### Fermi velocities of crystals of two elements

Calculations with PBE+D2, run in Quantum ESPRESSO, provide the Fermi velocities of the 7 crystals of two elements in the table below. A relaxation with PBE+D3(BJ) precedes these calculations and supplies the structures. The formula alone fixes the mean atomic mass, so this column does not depend on the calculations.

```
crystal  structure  mean atomic mass (u)  mean Fermi velocity (×10⁵ m/s)
YCl           R-3m                  62.2                             0.9
MoCl          R-3m                  65.7                             2.4
GeSe2    CdI2 type                  76.9                             3.3
TiS2     CdI2 type                  37.3                             3.3
MoN         I4/mmm                  55.0                             4.6
MoN        WC type                  55.0                             6.3
SiC        WC type                  20.0                            10.7
```

In most cases, a crystal with a higher mean atomic mass shows a lower Fermi velocity. Compare GeSe2 with YCl: the mean atomic mass is 76.9 u for GeSe2 and 62.2 u for YCl, while the Fermi velocity is 3.3 ×10⁵ m/s and 0.9 ×10⁵ m/s. So the crystal with the higher mean atomic mass here has the higher Fermi velocity. The lowest Fermi velocity belongs to YCl (0.9 ×10⁵ m/s), the highest Fermi velocity to SiC (10.7 ×10⁵ m/s).